This table holds change in volume per atom and distance to the site's neighbours for 19 point defects in crystals that contain copper. The calculations used MACE-MPA-0 as implemented in MACE.

<table>
<tr><th>crystal</th><th>crystal structure</th><th>defect</th><th>change in volume (%)</th><th>mean distance to neighbours (Å)</th></tr>
<tr><td>CaCu2O2</td><td>I4_1/amd</td><td>12.5% N</td><td>−0.2</td><td>1.8328</td></tr>
<tr><td>Cd2Co3Cu3N2</td><td>P-4m2</td><td>8.33% Mn</td><td>0.2</td><td>1.9056</td></tr>
<tr><td>LuCu2O4</td><td>I4_1/a</td><td>Cd-doped, cell of 28 atoms</td><td>3.1</td><td>2.2138</td></tr>
<tr><td>La2CuO4</td><td>I4/mmm</td><td>P-doped, cell of 35 atoms</td><td>2.2</td><td>2.2283</td></tr>
<tr><td>BaCu2O2</td><td>I4_1/amd</td><td>Se-doped, cell of 30 atoms</td><td>4.4</td><td>2.2434</td></tr>
<tr><td>Cu2O</td><td>Pn-3m</td><td>Hg-doped, cell of 24 atoms</td><td>4.0</td><td>2.3815</td></tr>
<tr><td>MnCu2SnS4</td><td>I-42m</td><td>25% Pd</td><td>1.3</td><td>2.4181</td></tr>
<tr><td>Cu2ZnSnSe4</td><td>I-4</td><td>20% Cr</td><td>−1.3</td><td>2.4477</td></tr>
<tr><td>Al2Cu</td><td>I4/mcm</td><td>Ni-doped, cell of 24 atoms</td><td>−1.0</td><td>2.5127</td></tr>
<tr><td>Be2Cu</td><td>cubic Laves</td><td>6.25% Pd</td><td>1.0</td><td>2.5201</td></tr>
<tr><td>Cu</td><td>fcc</td><td>Co-doped, cell of 27 atoms</td><td>−0.4</td><td>2.5627</td></tr>
<tr><td>Cu3Pd</td><td>R-3m</td><td>11.1% Zn, −1% biaxial strain in the (111) plane</td><td>−0.2</td><td>2.5746</td></tr>
<tr><td>CdCuAgSiSe4</td><td>I-4</td><td>Zn-doped, cell of 32 atoms</td><td>−1.4</td><td>2.5773</td></tr>
<tr><td>AlCu6Ir</td><td>P4/mmm</td><td>Ni-doped, cell of 32 atoms</td><td>−0.8</td><td>2.5802</td></tr>
<tr><td>Al3Cu5</td><td>C2/m</td><td>Mn-doped, cell of 24 atoms</td><td>0.7</td><td>2.6625</td></tr>
<tr><td>KY2CuS4</td><td>Cmcm</td><td>Pb-doped, cell of 32 atoms</td><td>3.5</td><td>2.7217</td></tr>
<tr><td>Ga2Cu</td><td>P4/mmm</td><td>Zn-doped, cell of 24 atoms</td><td>1.0</td><td>2.7226</td></tr>
<tr><td>Ti2Cu</td><td>I4/mmm</td><td>11.1% Au</td><td>1.1</td><td>2.8163</td></tr>
<tr><td>CuAg11Sn4</td><td>Fmm2</td><td>As-doped, cell of 32 atoms</td><td>−0.8</td><td>2.9723</td></tr>
</table>

In this set, the change in volume per atom does not follow the distance to the site's neighbours in any clear way. The mean change in volume per atom is 2.7 % for the 5 crystals that contain oxygen and 0.2 % for the rest.